## Band gap, volume per atom and density of crystals that contain oxygen

For 16 crystals that contain oxygen, the table gives the band gap, volume per atom and density as calculated with PW91 in SIESTA 5.4.2. The mean atomic mass comes from the formula alone, not from the calculations.

| crystal | band gap (eV) | volume per atom (Å³) | density (g/cm³) | mean atomic mass (u) |
|---|---|---|---|---|
| Na6BrClO2 (Fm-3m) | 2.05 | 19.30 | 2.455 | 28.5 |
| Mg3CdO4 (Pm) | 1.70 | 13.48 | 3.839 | 31.2 |
| Li2Al3AuO6 (C2/m) | 2.40 | 10.64 | 5.043 | 32.3 |
| ZnO (rock salt) | 0.93 | 10.03 | 6.734 | 40.7 |
| La2Ti2O7 (Fd-3m) | 2.83 | 13.15 | 5.573 | 44.1 |
| InNiO3 (P6_3/mmc) | 0.00 | 11.53 | 6.379 | 44.3 |
| BaSrZrHfO6 (Pmmm) | 3.32 | 14.65 | 6.694 | 59.1 |
| LaTiSeO2 (P4/mmm) | 0.00 | 16.63 | 5.946 | 59.5 |
| BaSnO3 (cubic perovskite) | 0.00 | 14.91 | 6.772 | 60.8 |
| BaPb3S2O10 (Cm) | 3.27 | 17.14 | 5.952 | 61.4 |
| Sr2HfPbO6 (I4/m) | 1.78 | 14.74 | 7.400 | 65.7 |
| IrRuW2O8 (Cmm2) | 0.00 | 11.22 | 9.734 | 65.7 |
| BaSrHf2O6 (Fm-3m) | 3.58 | 14.52 | 7.753 | 67.8 |
| Ta3WO8 (Pmmm) | 0.00 | 11.78 | 10.039 | 71.2 |
| InAgPt3O8 (R3m) | 0.53 | 13.31 | 8.982 | 72.0 |
| Ba2HfPbO6 (P4/mmm) | 0.00 | 15.70 | 8.000 | 75.6 |

Highest value of density: Ta3WO8, 10.039 g/cm³. Lowest value: Na6BrClO2, 2.455 g/cm³. A higher mean atomic mass generally goes with a higher density. LaTiSeO2 and ZnO run against this tendency. LaTiSeO2 has the higher mean atomic mass, 59.5 u against 40.7 u, but its density, 5.946 g/cm³, is lower than the 6.734 g/cm³ of ZnO. LaTiSeO2 has heavier atoms than ZnO and is nevertheless less dense. Its atoms take up more room, 16.63 Å³ per atom compared with 10.03 Å³, and since density is mean atomic mass over volume per atom, this is what makes LaTiSeO2 the less dense crystal. BaPb3S2O10 and BaSrZrHfO6 deviate too: the higher mean atomic mass belongs to BaPb3S2O10 (61.4 u, against 59.1 u for BaSrZrHfO6), but so does the lower density (5.952 g/cm³, against 6.694 g/cm³). Why is BaPb3S2O10 less dense than BaSrZrHfO6 despite its heavier atoms? Its volume per atom is 17.14 Å³, that of BaSrZrHfO6 is 14.65 Å³. As density is the ratio of mean atomic mass to volume per atom, the larger volume per atom of BaPb3S2O10 explains the result.